Below are volume per atom, Fermi velocity and maximum zone-centre phonon frequency without LO shift for 11 crystals of two elements. Every value is a calculated result. The calculations used PBE and were run in SIESTA 5.4.2.

| crystal | volume per atom (Å³) | mean Fermi velocity (×10⁵ m/s) | max. phonon at Γ, no LO shift (cm⁻¹) |
|---|---|---|---|
| TiRh (CsCl type) | 15.084 | 3.42 | 180.2 |
| Ti2Cd (I4/mmm) | 18.312 | 2.70 | 274.8 |
| ZrOs (CsCl type) | 17.732 | 9.15 | 183.1 |
| SiSn (rock salt) | 22.909 | 12.79 | 188.0 |
| LaGa2 (P6/mmm) | 24.304 | 4.80 | 228.4 |
| YIn3 (Cu3Au type) | 25.206 | 7.43 | 156.4 |
| AgS (zinc blende) | 23.670 | 4.43 | 203.2 |
| CuRu2 (fluorite) | 15.196 | 3.35 | 285.6 |
| CuIr (P4/mmm) | 13.453 | 3.38 | 248.6 |
| Nb3Mo (Fm-3m) | 17.494 | 5.66 | 236.3 |
| LaCu2 (P6/mmm) | 20.843 | 5.37 | 190.5 |

The data show an inverse tendency. A higher Fermi velocity generally comes with a lower maximum zone-centre phonon frequency without LO shift. Compare Nb3Mo with TiRh. The Fermi velocity is 5.66 ×10⁵ m/s for Nb3Mo and 3.42 ×10⁵ m/s for TiRh, so it is higher for Nb3Mo. The maximum zone-centre phonon frequency without LO shift is 236.3 cm⁻¹ for Nb3Mo and 180.2 cm⁻¹ for TiRh, which is higher for Nb3Mo.

The Fermi velocity is almost equal for TiRh (3.42 ×10⁵ m/s) and CuIr (3.38 ×10⁵ m/s). The maximum zone-centre phonon frequency without LO shift, however, is 180.2 cm⁻¹ for the first and 248.6 cm⁻¹ for the second. The Fermi velocity is highest for SiSn (12.79 ×10⁵ m/s) and lowest for Ti2Cd (2.70 ×10⁵ m/s).